This page collects calculated values of defect formation energy, outward shift of the neighbours and maximum shift of a host atom for 13 point defects in crystals that contain aluminium. All calculations were carried out in UPET with PET-OMat-S.

| crystal | crystal structure | defect | defect formation energy (eV) | mean outward shift of neighbours (Å) | max. shift of a host atom (Å) |
|---|---|---|---|---|---|
| AlRu3 | Fm-3m | Al vacancy, cell of 31 atoms | 2.96 | −0.04 | 0.0 |
| NbAlCo2 | Heusler | Al-on-Nb antisite, cell of 32 atoms | −0.49 | −0.01 | 0.0 |
| Zr3Ti2Al | R32 | Ti-on-Zr antisite, cell of 24 atoms | −0.05 | −0.04 | 0.1 |
| AlMo4P2C | P-3m1 | Mo vacancy (next to 3 C), cell of 31 atoms | 0.84 | −0.09 | 0.1 |
| AlGaAsN | P3m1 | Ga vacancy, cell of 35 atoms | −0.07 | 0.16 | 0.5 |
| Al2AsP | P-4m2 | P vacancy, cell of 31 atoms | 3.91 | −0.10 | 0.1 |
| LaYAl2O6 | R32 | Al-on-Y antisite, cell of 40 atoms | 4.15 | −0.41 | 0.4 |
| Al2Ga5As7 | R3m | As vacancy (site 2 of 7), cell of 41 atoms | 3.02 | −0.15 | 0.7 |
| Zr4Al2CN | P-3m1 | Zr-on-Al antisite, cell of 32 atoms | 0.89 | 0.02 | 0.2 |
| Al2In5P5N2 | Imm2 | Al vacancy (next to 4 P), cell of 27 atoms | 4.12 | −0.44 | 1.6 |
| Y3Al2GaIn2N8 | Cm | N vacancy (next to 2 Al, 1 Ga and 3 Y), cell of 31 atoms | 3.05 | 0.03 | 0.5 |
| Al3InP4 | P-43m | In vacancy, cell of 31 atoms | 4.31 | −0.16 | 0.2 |
| Al2Ru | Fddd | Al vacancy, cell of 23 atoms | 2.19 | −0.07 | 0.3 |

- Taken as a whole, the entries with a higher defect formation energy show a smaller outward shift of the neighbours in most cases.
- The trend does not hold for the N vacancy in Y3Al2GaIn2N8 and the Mo vacancy in AlMo4P2C. Although the defect formation energy of the N vacancy in Y3Al2GaIn2N8 is higher (3.05 eV compared with 0.84 eV), its outward shift of the neighbours of 0.03 Å is larger than the −0.09 Å of the Mo vacancy in AlMo4P2C.
- Of all entries, the Ga vacancy in AlGaAsN shows the largest outward shift of the neighbours (0.16 Å). At the other end stands the Al vacancy in Al2In5P5N2, with −0.44 Å.

The defects are neutral, and their energies refer to atoms exchanged with the pure elements.